**Density and volume per atom of crystals of the CsCl type**

The table below lists the density and volume per atom of 8 crystals of the CsCl type. All values were calculated with rSCAN using GPAW 26.7.0.

```
crystal  density (g/cm³)  volume per atom (Å³)
TiRu                8.58                  14.4
ZrRu                9.26                  17.2
AlNi                6.06                  11.7
FeSi                6.78                  10.3
HfRu               13.78                  16.8
HfOs               17.95                  17.1
NbAg                9.36                  17.8
AlRu                8.00                  13.3
```

Of all the crystals listed, NbAg has the largest volume per atom, at 17.8 Å³. The smallest volume per atom belongs to FeSi, at 10.3 Å³. If we compare the density with the volume per atom, we see a general tendency for a higher density to come with a larger volume per atom. HfRu and ZrRu are one example that goes against this tendency. HfRu has the higher density (13.78 g/cm³ against 9.26 g/cm³), but its volume per atom is smaller: 16.8 Å³ against 17.2 Å³. The same kind of exception appears for HfOs and NbAg. Although the density of HfOs (17.95 g/cm³) is higher than that of NbAg (9.36 g/cm³), the volume per atom of HfOs (17.1 Å³) is smaller than that of NbAg (17.8 Å³). The density of a crystal follows directly from two quantities: the mean atomic mass, in u, and the volume per atom, in Å³. Their ratio, multiplied by 1.6605, is the density in g/cm³. Consider TiRu 14.4 Å³, ZrRu 17.2 Å³, HfRu 16.8 Å³. One element is replaced by the next one down the same group, yet the volume per atom shows no steady trend along the way.